Band gap, mean nearest-neighbour distance and density for crystals that contain hafnium

The table holds calculated band gap, mean nearest-neighbour distance and density. It covers 10 crystals that contain hafnium. The method is r2SCAN+D3(BJ), and the program is GPAW.

| crystal | structure | band gap (eV) | mean nearest-neighbour distance (Å) | density (g/cm³) |
|---|---|---|---|---|
| HfSnCl8 | P2 | 2.9 | 2.38 | 3.603 |
| HfMoS4 | Cm | 0.0 | 2.45 | 5.693 |
| HfTiVTe2S4 | Cm | 0.0 | 2.48 | 5.319 |
| HfCl3 | P6_3/mcm | 0.0 | 2.52 | 4.651 |
| HfS2 | P6_3mc | 1.4 | 2.54 | 5.944 |
| Zr3HfS8 | P-3m1 | 1.2 | 2.55 | 4.353 |
| HfTi3Se8 | P-3m1 | 0.0 | 2.57 | 5.846 |
| HfTaSnSe6 | P3m1 | 0.0 | 2.65 | 7.189 |
| HfTiTe2Se2 | P3m1 | 0.0 | 2.68 | 6.761 |
| HfTaSnTe6 | P3m1 | 0.0 | 2.87 | 7.631 |

The mean nearest-neighbour distances mostly follow the densities. A crystal with a higher density usually has a larger mean nearest-neighbour distance. HfMoS4 and Zr3HfS8 run against this tendency. The density of HfMoS4 is higher, at 5.693 g/cm³ against 4.353 g/cm³. Yet its mean nearest-neighbour distance is smaller, at 2.45 Å against 2.55 Å. For the 3 crystals that contain selenium, the density averages 6.599 g/cm³. For all others it averages 5.313 g/cm³.